For 12 films with (100) faces, the ionisation energy, minimum direct gap and electron affinity given below were obtained from rSCAN calculations performed in VASP 6.6.1. Geometries were taken from a prior relaxation with PBEsol.

```
crystal	crystal structure	film	ionisation energy (eV)	minimum direct gap (eV)	electron affinity (eV)
TaNO(100)	C2/m	12.4 Å	7.220	2.834	4.6
RbC2N3(100)	Pbcm	8.6 Å	6.547	4.979	1.6
Hg3Te2Se(100)	I-4m2	4.5 Å	5.268	1.233	4.0
Pb5Te2Se3(100)	C2/m	12.7 Å	5.008	1.218	3.9
Ga2O3(100)	–	12 Å, Ga at the surface	7.446	2.879	4.6
TiO2(100)	P4_2/mnm	6.9 Å	8.263	2.487	5.8
ZnCd2Hg2S5(100)	Imm2	6.1 Å	5.920	1.548	4.4
ZrSe2(100)	Pca2_1	6.7 Å	4.341	1.089	3.3
ZrSi3O8(100)	Cmmm	9.1 Å	7.209	2.504	4.7
Al2AsP(100)	Pmn2_1	7.9 Å	5.904	1.569	4.4
YNbO4(100)	P2_1	10.2 Å	7.150	3.061	4.1
ZnGeN2(100)	Pna2_1	8.2 Å	5.772	1.504	4.3
```

Across the table, ionisation energy and electron affinity tend to increase together: crystals with a higher ionisation energy mostly have a larger electron affinity. The tendency does not hold for RbC2N3(100) relative to Hg3Te2Se(100): with 6.547 eV against 5.268 eV, RbC2N3(100) has the higher ionisation energy, but its electron affinity of 1.6 eV is smaller than that of Hg3Te2Se(100), 4.0 eV.